## Table of band gaps for crystals of space group Cmcm

For 15 crystals of space group Cmcm, the table gives the band gaps calculated with PBE0@PBE in GPAW 26.7.0. The crystal structures had been relaxed with PBEsol before these calculations. Mean atomic masses in the table follow from the formulas and are not results of the calculations.

```
crystal   band gap (eV)  mean atomic mass (u)
Li4SiO4             8.0                    13
Li4GeO4             6.9                    18
MgSO4               8.5                    20
NaMgF3              9.9                    21
MgGeO3              5.2                    29
Ga2O3               3.8                    37
KAgO2               3.5                    45
CsLiO               3.7                    52
CsKCl2              6.7                    61
BaZnSO              4.2                    63
Ta3N5               3.0                    77
CsAgCl2             4.6                    78
AgBiSCl2            2.9                    84
Ag2AuI3             1.9                   132
CsAuSe              3.2                   136
```

Where the mean atomic mass is higher, the band gap tends to be smaller. Against the tendency, CsAgCl2 has a higher mean atomic mass than KAgO2 (78 u against 45 u) and still a band gap that is larger, 4.6 eV against 3.5 eV. Averaged over the 3 crystals that contain magnesium, the band gap is 7.9 eV. For the rest it is 4.4 eV.